### Comparing Poisson's ratio, elastic constant C12 and volume per atom across crystals that contain antimony

This table lists the Poisson's ratio, elastic constant C12 and volume per atom of 14 crystals that contain antimony. The values were calculated with MACE-MPA-0 in MACE.

| crystal | structure | Poisson's ratio | C12 (GPa) | volume per atom (Å³) |
|---|---|---|---|---|
| FeNiSb | P-62m | 0.4071 | 104 | 15.25 |
| B5Sb2AsP2 | R3m | 0.3173 | 92 | 14.82 |
| LiSn2SbO6 | R3 | 0.2962 | 89 | 12.95 |
| Sc5NiSb3 | P6_3/mcm | 0.2691 | 60 | 21.26 |
| NiSnSb | half-Heusler | 0.4116 | 52 | 21.77 |
| Ga3SbP2 | P3m1 | 0.2864 | 40 | 23.62 |
| AlGaIn2Sb4 | P-42m | 0.3033 | 37 | 32.84 |
| Lu3Sb2S | P-3m1 | 0.2589 | 36 | 25.15 |
| Al5SbAs4 | I-4m2 | 0.3136 | 36 | 24.47 |
| Sc3Sb2S | P-3m1 | 0.2490 | 34 | 22.85 |
| NaSb | P4/mmm | 0.2999 | 25 | 26.49 |
| GaIn2SbAs2 | I-4m2 | 0.3112 | 23 | 29.80 |
| InBSb2 | R3m | 0.3358 | 19 | 26.20 |
| GaInSb2 | P-4m2 | 0.2982 | 18 | 32.86 |

NiSnSb has a Poisson's ratio of 0.4116. This is the highest Poisson's ratio in the table. Sc3Sb2S has the lowest Poisson's ratio, at 0.2490. The elastic constant C12 does not show a clear connection to the Poisson's ratio here. Of the crystals in the table, 3 contain nickel. Their mean Poisson's ratio is 0.3626. The mean Poisson's ratio of all others is 0.2973.